### Calculated density of states near the Fermi level and substitution energy of point defects in crystals that contain germanium

For 7 point defects in crystals that contain germanium, the table gives density of states near the Fermi level and substitution energy. The values come from PBE calculations run in Quantum ESPRESSO 7.5.

```
crystal      crystal structure                      defect  DOS within 0.4 eV of the Fermi level (states/eV per atom)  substitution energy (eV)
Ge2Sn                     P3m1   P-doped, cell of 24 atoms                                                       0.15                       0.4
Si3Ge5Sn2                  R3m  Sb-doped, cell of 30 atoms                                                       0.16                       0.5
Ti4Si3Ge                  Fmmm  Sb-doped, cell of 32 atoms                                                       0.67                       0.9
Si2GeSn                    R3m  Mg-doped, cell of 28 atoms                                                       0.16                       0.4
NiPtSiGe                    Pm  Ga-doped, cell of 32 atoms                                                       0.37                       2.3
Ni3Pd3Si2Ge                P-6  Zn-doped, cell of 27 atoms                                                       0.37                       1.0
WMo3Si4Ge4                P4mm  Ga-doped, cell of 24 atoms                                                       0.23                       0.5
```

Of all entries, Sb-doped Ti4Si3Ge has the highest density of states near the Fermi level (0.67 states/eV per atom) and P-doped Ge2Sn the lowest (0.15 states/eV per atom). As a rule, the entries with a higher density of states near the Fermi level are also those with a higher substitution energy. Compare Sb-doped Ti4Si3Ge with Ga-doped NiPtSiGe. Sb-doped Ti4Si3Ge has the higher density of states near the Fermi level, 0.67 states/eV per atom against 0.37 states/eV per atom, and still its substitution energy of 0.9 eV is lower than the 2.3 eV of Ga-doped NiPtSiGe. Averaged over the 3 crystals that contain tin, the density of states near the Fermi level is 0.16 states/eV per atom. The remaining crystals average 0.41 states/eV per atom. Defect energies here are for neutral defects, with atoms exchanged with the pure elements.